Using GPAW, the shear modulus and effective electron mass were calculated at the r2SCAN level for 9 crystals that contain arsenic, and the values are summarised in the following table.

| crystal | shear modulus (GPa) | electron mass (mₑ) |
|---|---|---|
| GaAlAs2 (R3m) | 46 | 0.09 |
| Al3GaSb2As2 (Pm) | 38 | 0.12 |
| KSnAs (P6_3mc) | 19 | 0.11 |
| Ga2AgAsSeS (C222_1) | 26 | 0.09 |
| OsAs2 (Pnnm) | 135 | 0.88 |
| GaAs (wurtzite) | 46 | 0.05 |
| Al4Bi2SbAs (P-42m) | 32 | 0.07 |
| Sr2CaAsBr3 (P4/mmm) | 22 | 0.43 |
| SrCa2AsBr3 (P4/mmm) | 24 | 0.43 |

Of the crystals considered, OsAs2 has the highest shear modulus, at 135 GPa, whereas KSnAs, at 19 GPa, has the lowest. The data show no consistent trend linking the effective electron mass to the shear modulus.